We calculated the mean nearest-neighbour distance and surface energy for 14 films with (100) faces with WC in SIESTA, and the results are listed below.

```json
[
  {"crystal": "LaVO4(100)", "crystal structure": "I4_1/amd", "film": "11.3 Å", "mean nearest-neighbour distance (Å)": 1.834, "surface energy (J/m²)": 0.5},
  {"crystal": "TiWO4(100)", "crystal structure": "Pmma", "film": "5.9 Å", "mean nearest-neighbour distance (Å)": 1.869, "surface energy (J/m²)": 1.1},
  {"crystal": "TiO2(100)", "crystal structure": "rutile", "film": "7.0 Å", "mean nearest-neighbour distance (Å)": 1.872, "surface energy (J/m²)": 1.0},
  {"crystal": "GeSnO4(100)", "crystal structure": "Cmmm", "film": "6.5 Å", "mean nearest-neighbour distance (Å)": 1.918, "surface energy (J/m²)": 1.0},
  {"crystal": "LiAgF2(100)", "crystal structure": "Pmn2_1", "film": "9.4 Å", "mean nearest-neighbour distance (Å)": 1.957, "surface energy (J/m²)": 0.4},
  {"crystal": "NiSi2P3(100)", "crystal structure": "Imm2", "film": "7.0 Å", "mean nearest-neighbour distance (Å)": 2.222, "surface energy (J/m²)": 1.1},
  {"crystal": "La4Y2O9(100)", "crystal structure": "C2/m", "film": "13.5 Å", "mean nearest-neighbour distance (Å)": 2.281, "surface energy (J/m²)": 1.6},
  {"crystal": "NiPtSi2(100)", "crystal structure": "Pmn2_1", "film": "10.6 Å", "mean nearest-neighbour distance (Å)": 2.318, "surface energy (J/m²)": 2.0},
  {"crystal": "ZrCuSiP(100)", "crystal structure": "P4/nmm", "film": "3.6 Å", "mean nearest-neighbour distance (Å)": 2.391, "surface energy (J/m²)": 1.9},
  {"crystal": "CaBe2Ge2(100)", "crystal structure": "P4/nmm", "film": "3.9 Å", "mean nearest-neighbour distance (Å)": 2.397, "surface energy (J/m²)": 1.2},
  {"crystal": "PdPtSiGe(100)", "crystal structure": "Pmn2_1", "film": "3.6 Å", "mean nearest-neighbour distance (Å)": 2.438, "surface energy (J/m²)": 1.3},
  {"crystal": "Al4CuPt(100)", "crystal structure": "I422", "film": "6.1 Å", "mean nearest-neighbour distance (Å)": 2.512, "surface energy (J/m²)": 1.6},
  {"crystal": "KAuS(100)", "crystal structure": "Cmcm", "film": "6.3 Å", "mean nearest-neighbour distance (Å)": 2.600, "surface energy (J/m²)": 0.3},
  {"crystal": "Cs4PF(100)", "crystal structure": "Pmn2_1", "film": "11.4 Å", "mean nearest-neighbour distance (Å)": 2.905, "surface energy (J/m²)": 0.3}
]
```

The mean nearest-neighbour distance runs from 1.834 Å for LaVO4(100) up to 2.905 Å for Cs4PF(100). In this table, the mean nearest-neighbour distance and the surface energy are not related in any clear way. ZrCuSiP(100) and CaBe2Ge2(100) have nearly the same mean nearest-neighbour distance (2.391 Å and 2.397 Å), but clearly different values of the surface energy: 1.9 J/m² and 1.2 J/m².